## Calculated density and volume per atom for a set of crystals of two elements

I calculated the density and volume per atom of 19 crystals of two elements with PBE in the unnamed code. The results are in the table. The mean atomic mass in the table is not a calculated result. It follows from the formula.

```
crystal,structure,mean atomic mass (u),density (g/cm³),volume per atom (Å³)
MgH6,P-6m2,4.3,0.9,8.45
NaH,CsCl type,12.0,1.5,13.02
Si7B,P4,25.9,2.9,14.99
Al3Cl,Fm-3m,29.1,2.5,19.28
ZnC,Immm,38.7,6.1,10.58
HfB4,I4/mmm,44.3,5.6,13.17
Na3Sb2,C2/c,62.5,3.1,32.94
Nb2B,antifluorite,65.5,7.3,14.90
Zn2Ga,I4/mmm,66.8,6.6,16.74
KRu,WC type,70.1,5.9,19.78
LiSb2,I4/mmm,83.5,5.4,25.46
KBa,P4/mmm,88.2,2.1,68.21
Sb5P2,P2/m,95.8,5.9,26.79
BBi,rock salt,109.9,9.9,18.36
In5Sb,F-43m,116.0,6.6,29.15
SnTe3,Cu3Au type,125.4,7.1,29.18
CeSb,rock salt,130.9,6.6,32.75
KIr3,Cu3Au type,153.9,15.2,16.83
W5C,P-3m1,155.2,17.6,14.63
```

Crystals with a higher mean atomic mass mostly have a higher density as well, though not without exceptions. An exception is KBa: its mean atomic mass is higher than that of ZnC (88.2 u against 38.7 u), yet its density is lower (2.1 g/cm³ against 6.1 g/cm³).

The volume per atom is 68.21 Å³ for KBa and 10.58 Å³ for ZnC. That difference explains why KBa is the less dense crystal despite its heavier atoms, since density is mean atomic mass divided by volume per atom. Sb5P2 is another exception. Its mean atomic mass is higher than that of Nb2B (95.8 u against 65.5 u), yet its density is lower (5.9 g/cm³ against 7.3 g/cm³). Sb5P2 is less dense than Nb2B because its volume per atom is larger, 26.79 Å³ against 14.90 Å³. This holds although its atoms are heavier, as density is mean atomic mass over volume per atom. Of the crystals in the table, W5C has the highest density, 17.6 g/cm³, and MgH6 the lowest density, 0.9 g/cm³.